Below are 7 films with (001) faces that contain chlorine. For each one the table gives the mean nearest-neighbour distance and band gap, as calculated with PBE in GPAW.

| crystal | crystal structure | film | mean nearest-neighbour distance (Å) | band gap (eV) |
|---|---|---|---|---|
| CsAg2Cl3(001) | – | 11 Å, Ag at the surface | 2.916 | 1.365 |
| V2Cl(001) | C222 | 11.5 Å | 2.391 | 0.000 |
| CdSbS2Cl(001) | Pnma | 12.8 Å | 2.508 | 0.908 |
| CsRb2Cl3(001) | – | 11 Å, Rb at the surface | 3.394 | 4.384 |
| CsTl2Cl3(001) | – | 11 Å, Tl at the surface | 3.264 | 3.354 |
| AgCl(001) | rock salt | 14.0 Å | 2.784 | 1.002 |
| NaCl(001) | rock salt | 11.2 Å | 2.816 | 4.999 |

Of all entries, NaCl(001) has the largest band gap at 4.999 eV, and V2Cl(001) has the smallest band gap at 0.000 eV. Crystals with a larger band gap tend to have a larger mean nearest-neighbour distance as well, though there are exceptions. Exceptions exist. Take NaCl(001): its band gap, 4.999 eV, is larger than that of CsTl2Cl3(001), 3.354 eV. Yet its mean nearest-neighbour distance, 2.816 Å, is smaller than that of CsTl2Cl3(001), 3.264 Å.